In this experiment 10 point defects in crystals that contain silicon were calculated with AM05 in SIESTA, and their maximum atomic spin moment and gap between filled and empty levels are set out below. Structural relaxation preceded these calculations and was done with PBEsol.

```
crystal,crystal structure,defect,max. spin moment of an atom (μB),gap between filled and empty levels (eV)
SiO2,P2_1,"Si vacancy (site 1 of 2), cell of 35 atoms",0.92,0.93
SiGeO4,Cmmm,"6.25% N, +2% biaxial strain in the (001) plane",0.78,0.52
ZrHfSi2O8,I-4m2,"Sb-doped, cell of 36 atoms",0.34,0.48
Si3N4,P6_3/m,"N interstitial, cell of 29 atoms",0.43,0.43
CaFeSi2O6,C2/c,8.33% N,3.83,0.07
HfSiO4,F-43m,"Hf vacancy, cell of 23 atoms",0.83,0.05
Si3Ge3N8,R3,"Al-doped, cell of 28 atoms",0.10,0.00
ZnSiN2,R-3m,"N vacancy, cell of 27 atoms",0.08,0.00
ZnSiO3,Imm2,"Zn vacancy, cell of 29 atoms",0.28,0.00
SiGe3,P-4m2,"Si vacancy, cell of 31 atoms",0.00,0.00
```

The gap between filled and empty levels and the maximum atomic spin moment broadly go together: crystals whose gap between filled and empty levels is larger mostly have a larger maximum atomic spin moment. The tendency fails for SiGeO4 with 6.25% N relative to CaFeSi2O6 with 8.33% N: the gap between filled and empty levels is larger for SiGeO4 with 6.25% N (0.52 eV, as against 0.07 eV), whereas the maximum atomic spin moment is smaller (0.78 μB, as against 3.83 μB). Dividing the table by whether the crystals contain oxygen gives a mean maximum atomic spin moment of 1.16 μB for the 6 that do and 0.15 μB for those that do not.